**Density and mean nearest-neighbour distance of crystals that contain hafnium**

For 14 crystals that contain hafnium, the density and mean nearest-neighbour distance were calculated with PET-OMAD-S, using UPET. The results are given in the following table. The mean atomic mass requires no calculation of the kind described here. It is fixed by the formula.

```
crystal	structure	mean atomic mass (u)	density (g/cm³)	mean nearest-neighbour distance (Å)
BaHfH6	C2/m	40.23	7.1	2.05
CaHfTa2O8	P2	59.04	8.0	1.97
Zr5HfN6	C2/m	59.89	8.5	2.26
HfTiN2	R3m	63.59	8.1	2.01
Zr3Hf3N8	Imm2	65.80	8.3	2.10
ZrHfPd2Si4	Pm	74.36	7.8	2.51
ZrHfPb2O6	P4/mmm	78.01	9.2	2.23
HfWCN	P3m1	97.09	14.6	2.21
Hf4CN2	I-4m2	107.71	13.5	2.23
HfTi	CsCl type	113.18	9.9	2.91
Hf6Al2CN	C2/m	115.09	11.4	2.36
Hf2NiRu	P4/mmm	129.19	13.3	2.75
HfOsSi	P-62m	132.27	14.3	2.56
HfAlTlBi2	P-4m2	165.56	8.9	2.99
```

The mean nearest-neighbour distance ranges from 1.97 Å for CaHfTa2O8 to 2.99 Å for HfAlTlBi2. As a tendency, the crystals whose mean nearest-neighbour distance is larger also show a higher mean atomic mass. Zr5HfN6 and HfWCN do not follow the tendency. The mean nearest-neighbour distance is 2.26 Å for Zr5HfN6 and 2.21 Å for HfWCN, so larger for Zr5HfN6, while the mean atomic mass of Zr5HfN6 (59.89 u) is lower than that of HfWCN (97.09 u).